Listed are 18 films with (010) faces with their work function and density of states near the Fermi level, all computed at the optB88-vdW level in CP2K. The structures used here are those relaxed with PBEsol.

```
crystal          crystal structure                    film  work function (eV)  DOS within 0.2 eV of the Fermi level (states/eV per atom)
TaNb(010)                     Cmmm                   9.3 Å               5.048                                                      1.287
AlRu3(010)                    Immm                   8.6 Å               5.007                                                      1.078
Hf2NiCu(010)                  Amm2                   9.7 Å               3.898                                                      0.953
HfTaSi(010)                   Pnma                   5.4 Å               4.075                                                      0.914
Nb2AsP(010)                   Imm2                   5.1 Å               4.669                                                      0.877
NbVC(010)                   P2_1/m                   4.5 Å               3.833                                                      0.874
W3Mo2(010)                    Fmmm                   6.7 Å               4.951                                                      0.868
SrHfRu4Si4(010)               C2/m                   8.3 Å               4.439                                                      0.697
TiIrSi2(010)                Pmc2_1                   9.3 Å               4.983                                                      0.691
TaIrSi(010)                   Pnma                   7.6 Å               5.148                                                      0.656
BaCaGeSn(010)                    –  9 Å, Ba at the surface               2.975                                                      0.642
Zr2HfN3(010)                  C2/m                   4.8 Å               3.717                                                      0.627
TiPdSi2(010)                Pmc2_1                   9.5 Å               4.769                                                      0.542
TiVSi4(010)                   Amm2                   6.9 Å               4.805                                                      0.529
TiGe2(010)                    Fddd                  10.7 Å               4.761                                                      0.519
Zr2SiGe(010)                Pmn2_1                  14.0 Å               3.015                                                      0.502
ReSb4(010)                     P-1                  12.9 Å               4.644                                                      0.486
Si2GeC(010)                     Cm                   8.6 Å               4.566                                                      0.142
```

The largest work function belongs to TaIrSi(010) (5.148 eV), the smallest work function to BaCaGeSn(010) (2.975 eV). Across these crystals, work function and density of states near the Fermi level vary without a clear connection. Crystals that contain germanium (4 in the table) average 3.829 eV in work function, the remaining ones 4.570 eV.